### Lattice parameter a and density in a set of crystals of space group P3m1 that contain arsenic

We calculated the lattice parameter a and density of 12 crystals of space group P3m1 that contain arsenic with MACE-MPA-0+D3(BJ), using MACE 0.3.16, and the results are collected in the table. The column for mean atomic mass is determined by the formula alone, not by the calculations.

```
crystal     a (Å)  density (g/cm³)  mean atomic mass (u)
ZrAsBr      3.781             5.33                  82.0
AlGa2AsP2   3.908             3.99                  50.5
Ga2AsP      3.929             4.71                  61.3
Ga3AlAs4    4.010             4.85                  67.0
Al2GaAs3    4.014             4.23                  58.1
Ga2InAs3    4.113             5.33                  79.8
AlGaSbAs    4.153             4.77                  73.3
AlIn2As3    4.213             5.02                  80.2
Ga2InSbAs2  4.230             5.42                  87.6
In2AsP      4.245             5.12                  83.9
In4Sb2AsP   4.432             5.44                 101.1
Cd2AsBr     4.440             5.05                  94.9
```

On the whole, crystals with a higher mean atomic mass also have a larger lattice parameter a, though the pattern is not without exceptions. The tendency does not always hold. For ZrAsBr the mean atomic mass is 82.0 u, for Al2GaAs3 it is 58.1 u. The lattice parameter a of ZrAsBr is 3.781 Å, which is smaller than the 4.014 Å of Al2GaAs3. Averaged over the 5 crystals that contain indium, the lattice parameter a comes to 4.247 Å. For the remaining crystals the mean is 4.034 Å.

Whether all of these crystals can be made is not something such calculations reveal. Some of them exist only on paper.